**Mean nearest-neighbour distance and elastic constant C11 for a set of crystals of two elements**

The calculations used PBE in GPAW 26.7.0 and cover 8 crystals of two elements. For each, the table gives the mean nearest-neighbour distance and elastic constant C11.

```
crystal              mean nearest-neighbour distance (Å)  C11 (GPa)
Ge3N4 (I-43d)                                     1.8723      253.2
CaIr2 (cubic Laves)                               2.8329      231.3
CaPt2 (cubic Laves)                               2.8855      192.3
Ti3Ag (Cu3Au type)                                2.8946      146.6
VAg3 (Cu3Au type)                                 2.9196      111.2
Mg3In (Cu3Au type)                                3.1804       63.8
RbH (rock salt)                                   3.0222       24.6
Li5Bi (R32)                                       2.9523       16.9
```

Of all crystals listed, Mg3In has the largest mean nearest-neighbour distance (3.1804 Å), while Ge3N4 has the smallest mean nearest-neighbour distance (1.8723 Å). The elastic constant C11 mostly decreases as the mean nearest-neighbour distance increases, so a larger mean nearest-neighbour distance usually means a lower elastic constant C11. Mg3In and Li5Bi run against this tendency. Mg3In has the larger mean nearest-neighbour distance of the two (3.1804 Å against 2.9523 Å), yet its elastic constant C11 is higher (63.8 GPa against 16.9 GPa).